Results for crystals that contain gallium: minimum direct gaps

The values of minimum direct gaps shown here for 10 crystals that contain gallium were obtained from calculations with G0W0@PBE, run in VASP 6.6.1. Structural relaxation was carried out in advance with PBEsol, and the values were calculated for those structures. The mean atomic mass in the table comes from the formula of each crystal rather than from the calculations.

| crystal | structure | mean atomic mass (u) | minimum direct gap (eV) |
|---|---|---|---|
| GaAs | R-3m | 72.32 | 1.3 |
| GaInP2 | P3m1 | 61.62 | 1.4 |
| VGaO4 | Cmmm | 30.78 | 1.6 |
| Ga4As3P | Pmm2 | 66.83 | 1.6 |
| Ga4AsP3 | Amm2 | 55.84 | 2.1 |
| AlGa5As2P4 | Cm | 54.11 | 2.2 |
| YScGaN3 | P3m1 | 40.93 | 2.6 |
| AlGaCu2O4 | C2/m | 35.97 | 2.7 |
| NbGaO4 | P-4m2 | 37.77 | 3.6 |
| Al2GaBN4 | Pmm2 | 23.82 | 4.3 |

On the whole, minimum direct gap and mean atomic mass move in opposite directions here: where the minimum direct gap is larger, the mean atomic mass is mostly lower. The tendency does not hold for YScGaN3 and VGaO4. Although the minimum direct gap of YScGaN3 is larger (2.6 eV compared with 1.6 eV), its mean atomic mass of 40.93 u is higher than the 30.78 u of VGaO4. Of all the entries, Al2GaBN4 reaches the largest minimum direct gap and GaAs the smallest, with 4.3 eV and 1.3 eV respectively.